The volume per atom and density given here for 8 crystals that contain silicon were obtained by calculation, using r2SCAN as implemented in GPAW. The mean atomic mass in the table is not a result of the calculations. It follows directly from the chemical formula.

```
crystal	structure	volume per atom (Å³)	density (g/cm³)	mean atomic mass (u)
ZrIr2MoSi2	Pmc2_1	15.0	11.55	104.63
TaRuSi	Ima2	14.6	11.76	103.37
NiPtSi	half-Heusler	14.5	10.80	93.95
SiSn	Imm2	28.6	4.27	73.40
Ta2NbSi6	C222	14.5	7.92	69.26
SiGeC	Ima2	13.6	4.57	37.58
SiGe3O8	R-3	8.3	6.23	31.16
SiO2	C2/c	14.3	2.33	20.03
```

In most cases, a crystal whose mean atomic mass is higher also has a volume per atom that is larger, although there are exceptions. TaRuSi and SiSn go against this tendency. The mean atomic mass of TaRuSi (103.37 u) is higher than that of SiSn (73.40 u), yet its volume per atom (14.6 Å³) is smaller than the volume per atom of SiSn (28.6 Å³). The volume per atom ranges from 8.3 Å³ for SiGe3O8 to 28.6 Å³ for SiSn.